**A table of maximum zone-centre phonon frequency without LO shift and minimum direct gap for crystals of three elements**

We calculated the maximum zone-centre phonon frequency without LO shift and minimum direct gap of 12 crystals of three elements with PW91 in GPAW, and the results are listed below.

| crystal | max. phonon at Γ, no LO shift (cm⁻¹) | minimum direct gap (eV) |
|---|---|---|
| YAlN2 (P4/mmm) | 597.8 | 0.38 |
| AlBAs2 (R3m) | 619.7 | 0.45 |
| Ga3As2P (Imm2) | 347.1 | 0.51 |
| Ga2AsP (R3m) | 344.8 | 0.65 |
| ScAlN2 (P4/mmm) | 621.4 | 0.76 |
| GaBP2 (P3m1) | 694.2 | 0.88 |
| GaAlN2 (P4/mmm) | 647.9 | 1.90 |
| Al2AsP (R3m) | 409.4 | 2.11 |
| GaAlN2 (R3m) | 707.9 | 2.47 |
| LaH2F (P6/mmm) | 1108.2 | 2.48 |
| BaMgS2 (R-3m) | 257.4 | 2.58 |
| BaZrO3 (cubic perovskite) | 466.4 | 3.40 |

The maximum zone-centre phonon frequency without LO shift does not follow the minimum direct gap in any obvious way across this set of crystals. No crystal here goes above the maximum zone-centre phonon frequency without LO shift of LaH2F, which is 1108.2 cm⁻¹, or below that of BaMgS2, which is 257.4 cm⁻¹.